Crystals that contain aluminium: minimum direct gap and effective hole mass

The table below gives the minimum direct gap and effective hole mass of 8 crystals that contain aluminium, calculated with revPBE+D3(BJ) in Quantum ESPRESSO. The geometries used here are not relaxed with the same method as the properties. They come from an earlier relaxation with PBEsol.

| crystal | minimum direct gap (eV) | hole mass (mₑ) |
|---|---|---|
| GaAl3N4 (P3m1) | 3.417 | 0.73 |
| Al4SbAs2P (P3m1) | 0.534 | 0.28 |
| AlGa2In3N6 (P31m) | 0.659 | 0.29 |
| GaAlN2 (P3m1) | 2.853 | 0.65 |
| Al2AsP (Pmn2_1) | 1.717 | 0.35 |
| AlBAsN (R3m) | 0.697 | 0.31 |
| AlGa2As3 (I-4m2) | 0.917 | 0.14 |
| AlGaInAs3 (P3m1) | 0.296 | 0.08 |

The largest minimum direct gap in the table belongs to GaAl3N4 (3.417 eV). The smallest minimum direct gap belongs to AlGaInAs3 (0.296 eV). Taken as a whole, the table suggests that a larger effective hole mass usually accompanies a larger minimum direct gap. AlGa2As3 and AlGa2In3N6 illustrate an exception: the minimum direct gap of AlGa2As3 (0.917 eV) is larger than that of AlGa2In3N6 (0.659 eV), but the effective hole mass of AlGa2As3 (0.14 mₑ) is smaller than that of AlGa2In3N6 (0.29 mₑ).